# Computed lattice parameter a and band gap of crystals of space group P2_1/c

Calculations with HSE06 in VASP give the lattice parameter a and band gap of 7 crystals of space group P2_1/c. The table collects the results.

```
crystal,a (Å),band gap (eV)
AgPbAsS3,6.00,2.05
HfO2,5.10,5.65
TaNO,4.97,3.13
MgAs4,5.37,0.70
MgP4,5.16,1.21
MgAs2P2,5.29,0.79
ZrO2,5.15,5.31
```

At the top of the range lies HfO2, with a band gap of 5.65 eV. At the bottom lies MgAs4, with 0.70 eV. An inverse trend is visible. Crystals with a larger band gap mostly show a smaller lattice parameter a.

Compare AgPbAsS3 and MgAs2P2. The band gap of AgPbAsS3 is larger, at 2.05 eV against 0.79 eV. Yet its lattice parameter a is larger: 6.00 Å against 5.29 Å. The mean band gap is 4.70 eV among the 3 crystals that contain oxygen. It is 1.19 eV among all other entries.